## Selected films with (110) faces and their calculated minimum direct gap and mean nearest-neighbour distance

Listed below are 7 films with (110) faces together with their minimum direct gap and mean nearest-neighbour distance. These quantities were computed with LDA, and the calculations were run in GPAW.

```
crystal       crystal structure                    film  minimum direct gap (eV)  mean nearest-neighbour distance (Å)
AlP(110)            zinc blende                   5.8 Å                     0.49                                2.327
ZnGeAs2(110)                  –  8 Å, As at the surface                     0.84                                2.383
AlAs(110)           zinc blende                  10.0 Å                     1.24                                2.424
GaP(110)            zinc blende                   9.6 Å                     1.57                                2.336
BeSe(110)           zinc blende                   9.0 Å                     2.82                                2.165
SiO2(110)                   I-4                  12.3 Å                     3.85                                1.600
LiCl(110)             rock salt                  16.1 Å                     5.04                                2.428
```

Of all the entries, LiCl(110) shows the largest minimum direct gap (5.04 eV), while AlP(110) shows the smallest minimum direct gap (0.49 eV). In the present set, the minimum direct gap offers no clear indication of the mean nearest-neighbour distance.